**Density of states near the Fermi level and Fermi velocity for a set of crystals of the Cu3Au type**

We calculated the density of states near the Fermi level and Fermi velocity of 6 crystals of the Cu3Au type with LDA in SIESTA 5.4.2 and give the results in the table. Structural relaxation was done first, with PBEsol, and the calculations here were run on the resulting structures. The mean atomic mass is not a calculated result. It follows directly from the formula.

```
crystal	DOS within 0.2 eV of the Fermi level (states/eV per atom)	mean atomic mass (u)	mean Fermi velocity (×10⁵ m/s)
Ag3Au	0.25	130	11.145
VPd3	1.13	93	2.278
InPt3	0.76	175	3.919
TiAg3	1.41	93	2.403
InAg3	0.29	110	12.708
InSn3	0.54	118	9.246
```

As a tendency, the crystals with the higher densities of states near the Fermi level are those with the lower Fermi velocities, with some exceptions. This does not hold for TiAg3 against VPd3. With 1.41 states/eV per atom its density of states near the Fermi level is higher than the 1.13 states/eV per atom of VPd3, but its Fermi velocity is higher: 2.403 ×10⁵ m/s compared with 2.278 ×10⁵ m/s.